The table lists the density of states near the Fermi level and defect formation energy of 12 point defects in crystals that contain indium, calculated with PBE in GPAW.

```
crystal    crystal structure                                                                      defect  DOS within 0.4 eV of the Fermi level (states/eV per atom)  defect formation energy (eV)
InPd5As               P4/mmm                                                In vacancy, cell of 27 atoms                                                       0.34                           3.1
LiIn2Pt              Heusler                                         Li-on-In antisite, cell of 32 atoms                                                       0.27                          −0.6
InN                   I4/mmm  H interstitial, −0.75% biaxial strain in the (001) plane, cell of 33 atoms                                                       0.05                           0.9
InMo6As                 Pm-3                                                As vacancy, cell of 31 atoms                                                       0.57                           3.0
AlInTe2                 R-3m                                         In-on-Al antisite, cell of 28 atoms                                                       0.26                           0.2
Ga2InBi3                P3m1                           Bi-on-Ga antisite (site 2 of 2), cell of 24 atoms                                                       0.22                           0.7
In2BAs3                 P3m1   In interstitial, +3% biaxial strain in the (0001) plane, cell of 25 atoms                                                       0.18                           1.0
Zr2Al3In3              P-4m2                  Al vacancy (next to 4 Al, 4 In and 4 Zr), cell of 31 atoms                                                       0.43                           0.2
Al5InAs6               P-3m1                                  As vacancy (site 3 of 3), cell of 35 atoms                                                       0.25                           1.3
Al3In                 I4/mmm                                                In vacancy, cell of 35 atoms                                                       0.46                           0.3
InBSbAs                 P3m1                                         As-on-Sb antisite, cell of 36 atoms                                                       0.10                           0.2
AlInSbAs                 R3m                                         In-on-Al antisite, cell of 28 atoms                                                       0.07                           0.0
```

The defect formation energy ranges from −0.6 eV for the Li-on-In antisite in LiIn2Pt to 3.1 eV for the In vacancy in InPd5As. The table shows no clear relation between defect formation energy and density of states near the Fermi level. Averaged over the 6 crystals that contain arsenic, the defect formation energy is 1.4 eV, compared with 0.3 eV for the rest. The defects are neutral, and their energies refer to atoms exchanged with the pure elements.